Point defects in crystals that contain carbon: defect formation energy and density of states near the Fermi level

Below are the defect formation energy and density of states near the Fermi level for 8 point defects in crystals that contain carbon, calculated with PBEsol as implemented in ABINIT 10.8.3.

\begin{tabular}{lrrrr}
\hline
crystal & crystal structure & defect & defect formation energy (eV) & DOS within 0.4 eV of the Fermi level (states/eV per atom) \\
\hline
WSiC2 & P6\_3mc & Si-on-C antisite (next to 1 Si and 3 W), cell of 32 atoms & 0.932 & 0.398 \\
Ta3NbSi4C8 & I-4m2 & Ta vacancy (site 2 of 2), cell of 31 atoms & 3.181 & 0.347 \\
ScTaC2 & R-3m & Ta vacancy, cell of 27 atoms & 9.676 & 0.336 \\
WMoSi2C4 & P3m1 & C vacancy (next to 3 Mo and 1 Si), cell of 31 atoms & 0.695 & 0.318 \\
Si7C & Amm2 & C vacancy, cell of 31 atoms & 2.449 & 0.221 \\
Si3C & P-4m2 & C-on-Si antisite (next to 2 C), +1.2\% biaxial strain in the (001) plane, cell of 32 atoms & 2.791 & 0.139 \\
SiC & I4/mmm & C vacancy, +2\% biaxial strain in the (001) plane, cell of 31 atoms & 1.075 & 0.114 \\
Si8GeC7 & Cm & C interstitial, cell of 33 atoms & 4.515 & 0.064 \\
\hline
\end{tabular}

Of all the entries, the Si-on-C antisite in WSiC2 shows the highest density of states near the Fermi level (0.398 states/eV per atom) and the C interstitial in Si8GeC7 the lowest (0.064 states/eV per atom). There is no obvious connection between the defect formation energy and the density of states near the Fermi level across these crystals. The defect energies are for neutral defects, with atoms exchanged with the pure elements.